# Calculated electron affinity, band gap and ionisation energy of films with (0001) faces

We calculated the electron affinity, band gap and ionisation energy of 9 films with (0001) faces with HSEsol, using VASP 6.6.1, and collected the results in this table. All geometries were relaxed with PBE first, and the values here were calculated on those.

| crystal | crystal structure | film | electron affinity (eV) | band gap (eV) | ionisation energy (eV) |
|---|---|---|---|---|---|
| Ge(0001) | P6_3/mmc | 6.7 Å, H-capped | 3.814 | 1.24 | 5.049 |
| Si3N4(0001) | P6_3/m | 4.4 Å | 4.252 | 2.43 | 6.679 |
| Te(0001) | P3_121 | 6.0 Å | 5.245 | 0.73 | 5.978 |
| Cu6Ag2SeO3(0001) | – | 12 Å, Se at the surface | 3.890 | 2.14 | 6.031 |
| Rh2S3(0001) | R-3c | 10.6 Å | 4.810 | 1.04 | 5.849 |
| Al2O3(0001) | R-3c | 8.8 Å | 1.577 | 6.31 | 7.883 |
| MgZnSn2O6(0001) | – | 10 Å, Zn at the surface | 4.092 | 4.07 | 8.166 |
| Sn3N4(0001) | P6_3/m | 6.9 Å | 5.492 | 1.16 | 6.648 |
| TlMo3Te3(0001) | P6_3/m | 9.2 Å | 4.378 | 0.48 | 4.854 |

Among these, Sn3N4(0001) has the largest electron affinity (5.492 eV) and Al2O3(0001) has the smallest electron affinity (1.577 eV). In most cases, the crystals with a larger band gap show a smaller electron affinity. Sn3N4(0001) doesn't follow this tendency: its band gap is larger than that of TlMo3Te3(0001) (1.16 eV against 0.48 eV), yet its electron affinity is larger (5.492 eV against 4.378 eV). The 3 crystals that contain oxygen have a mean electron affinity of 3.186 eV, the others one of 4.665 eV.